Crystals of space group Fdd2: volume per atom, band gap and density from calculation

The values in the table are the volume per atom, band gap and density of 11 crystals of space group Fdd2, each calculated with PBEsol in VASP.

| crystal | volume per atom (Å³) | band gap (eV) | density (g/cm³) |
|---|---|---|---|
| TaNbN2 | 10.45 | 0.00 | 12.0 |
| NbVN2 | 9.57 | 0.00 | 7.5 |
| Sr3Bi4 | 35.36 | 0.00 | 7.4 |
| Nb4AsP3 | 15.93 | 0.00 | 7.0 |
| Sr3Sb4 | 33.57 | 0.16 | 5.3 |
| TiAl4W | 18.34 | 0.00 | 5.1 |
| BaTeF6 | 15.83 | 5.07 | 5.0 |
| Sr3As4 | 27.77 | 0.52 | 4.8 |
| CaSbBr | 30.04 | 0.00 | 4.5 |
| Cs2Se | 45.97 | 1.91 | 4.2 |
| Sr3P4 | 25.16 | 0.81 | 3.6 |

At one end of the range was TaNbN2, with a density of 12.0 g/cm³. At the other was Sr3P4, with 3.6 g/cm³. Broadly, the crystals with the higher densities were those with the smaller band gaps. One exception was Sr3Sb4 compared with CaSbBr. Its density was higher, at 5.3 g/cm³ versus 4.5 g/cm³, but its band gap, at 0.16 eV, was larger than the 0.00 eV of CaSbBr. BaTeF6 and Sr3P4 likewise went against the trend. With 5.0 g/cm³, BaTeF6 had a higher density than Sr3P4 with 3.6 g/cm³, while the band gap of BaTeF6, 5.07 eV, was larger than that of Sr3P4, 0.81 eV. Measured band gaps are usually larger than those calculated with PBEsol.